Calculated net spin moment per atom, density of states near the Fermi level and work function: films with (11-20) faces

Below are net spin moment per atom, density of states near the Fermi level and work function for 8 films with (11-20) faces. The values were computed with PBE, using SIESTA. The crystal structures were relaxed beforehand with PBEsol.

```
crystal          crystal structure   film  net moment per atom (μB)  DOS within 0.2 eV of the Fermi level (states/eV per atom)  work function (eV)
NiPd(11-20)                   R-3m  9.3 Å                      0.52                                                        1.6                 4.3
CoRh(11-20)                   R-3m  6.5 Å                      1.30                                                        1.4                 4.1
Co3Ge2(11-20)                P-6m2  5.8 Å                      0.57                                                        1.1                 4.6
CoAg(11-20)                   R-3m  4.0 Å                      0.93                                                        1.0                 4.1
FePd(11-20)                   R-3m  8.0 Å                      1.64                                                        0.8                 4.2
MnSb(11-20)              NiAs type  6.0 Å                      1.70                                                        0.6                 4.1
CaMn2P2(11-20)               P-3m1  5.6 Å                      0.89                                                        0.6                 3.1
Cr3Te2Se(11-20)              P-6m2  5.7 Å                      2.00                                                        0.4                 4.1
```

Crystals with a larger net spin moment per atom mostly have a lower density of states near the Fermi level. Against the tendency: net spin moment per atom 1.30 μB for CoRh(11-20) and 0.89 μB for CaMn2P2(11-20), density of states near the Fermi level 1.4 states/eV per atom and 0.6 states/eV per atom. The density of states near the Fermi level of CoRh(11-20) is thus higher despite its larger net spin moment per atom. The 3 crystals that contain cobalt have a mean density of states near the Fermi level of 1.2 states/eV per atom, the others one of 0.8 states/eV per atom. NiPd(11-20) has the highest density of states near the Fermi level in the table (1.6 states/eV per atom), Cr3Te2Se(11-20) the lowest (0.4 states/eV per atom).